## Table of elastic constant C33, volume per atom, shear modulus and elastic constant C44 for crystals that contain rubidium

Listed here are 9 crystals that contain rubidium together with their elastic constant C33, volume per atom, shear modulus and elastic constant C44, each obtained from a MACE-MPA-0+D3(BJ) calculation in MACE.

```
crystal	structure	C33 (GPa)	volume per atom (Å³)	shear modulus (GPa)	C44 (GPa)
RbZnCl3	P6_3/mmc	58	25.568	6.6	2
Cs2RbI3	I4/mmm	26	53.327	4.7	2
CsRbPb2Br6	P4/mmm	49	41.654	8.0	4
Rb2LiFeF6	P-3m1	83	16.429	11.4	5
CsRbPb2Cl6	P4/mmm	51	36.412	9.6	5
RbNiCl3	P6_3/mmc	59	24.921	10.0	5
Rb3AuO2	R-3c	71	24.972	9.6	10
RbLiNb2O6	R3	18	16.082	20.9	11
RbKSn2O3	R-3m	34	23.077	18.1	12
```

Of all entries, RbLiNb2O6 has the smallest volume per atom at 16.082 Å³, and Cs2RbI3 the largest at 53.327 Å³. Taken as a whole, the table shows a tendency for the shear modulus to be lower in crystals whose volume per atom is larger. For CsRbPb2Br6 (volume per atom 41.654 Å³, shear modulus 8.0 GPa) and RbZnCl3 (volume per atom 25.568 Å³, shear modulus 6.6 GPa), the tendency fails: the larger volume per atom belongs to CsRbPb2Br6, yet its shear modulus is higher. Among the 3 crystals that contain caesium, the volume per atom averages 43.798 Å³, while the others average 21.841 Å³.

Some of the crystals here exist only on paper, and calculations of this kind cannot show whether all of them can be made.